Crystals of three elements and their calculated effective hole mass and effective electron mass

Here are 11 crystals of three elements with their effective hole mass and effective electron mass. Every value comes from an LDA calculation in GPAW. The crystal structures were relaxed beforehand with PBE+D3(BJ), a different method from the one used here.

| crystal | structure | hole mass (mₑ) | electron mass (mₑ) |
|---|---|---|---|
| LiAuI4 | P2_1/c | 1.19 | 0.65 |
| SnPb3I8 | P2/m | 0.97 | 0.31 |
| WTeSe | P6_3mc | 0.96 | 0.42 |
| Mo4Se3S5 | P3m1 | 0.96 | 0.66 |
| Mo2Se3S | P-3m1 | 0.92 | 0.57 |
| Sn2SeS3 | P3m1 | 0.59 | 0.33 |
| Sn3Se5S | P3m1 | 0.56 | 0.26 |
| Al3Ga5S8 | P3m1 | 0.48 | 0.64 |
| PtSnS4 | P2/m | 0.44 | 0.47 |
| In2SbI | P6_3mc | 0.34 | 0.38 |
| Hf2SeS3 | P3m1 | 0.28 | 0.51 |

Knowing the effective hole mass here tells you little about the effective electron mass. LiAuI4 has the largest effective hole mass in the table, 1.19 mₑ, while Hf2SeS3 has the smallest, 0.28 mₑ.